Using VASP 6.6.1 at the PBEsol level, we calculated the formation energy, lattice parameter c and volume per atom of 8 crystals of space group I4_1/a that contain sulfur. The results are tabulated below.

```json
[
  {"crystal": "TiNbS4", "formation energy (eV/atom)": -0.92, "c (Å)": 12.226, "volume per atom (Å³)": 18.261},
  {"crystal": "HfGeS4", "formation energy (eV/atom)": -0.85, "c (Å)": 13.017, "volume per atom (Å³)": 18.791},
  {"crystal": "CaWS4", "formation energy (eV/atom)": -0.88, "c (Å)": 14.857, "volume per atom (Å³)": 23.357},
  {"crystal": "SrWS4", "formation energy (eV/atom)": -0.95, "c (Å)": 15.475, "volume per atom (Å³)": 25.356},
  {"crystal": "BaWS4", "formation energy (eV/atom)": -1.01, "c (Å)": 16.142, "volume per atom (Å³)": 27.450},
  {"crystal": "BaMoS4", "formation energy (eV/atom)": -0.99, "c (Å)": 16.240, "volume per atom (Å³)": 27.172},
  {"crystal": "KTcS4", "formation energy (eV/atom)": -0.43, "c (Å)": 17.109, "volume per atom (Å³)": 27.323},
  {"crystal": "AgS4I", "formation energy (eV/atom)": 0.24, "c (Å)": 17.358, "volume per atom (Å³)": 26.375}
]
```

As a rule, though not in every case, the lattice parameter c is larger where the volume per atom is larger. BaWS4 and AgS4I go against this tendency. BaWS4 has the larger volume per atom (27.450 Å³ against 26.375 Å³), yet its lattice parameter c is smaller (16.142 Å against 17.358 Å). In the series CaWS4 14.857 Å, SrWS4 15.475 Å, BaWS4 16.142 Å, where only one element changes down a group, the lattice parameter c rises at every step. AgS4I tops the table for lattice parameter c with 17.358 Å, while TiNbS4 comes last with 12.226 Å.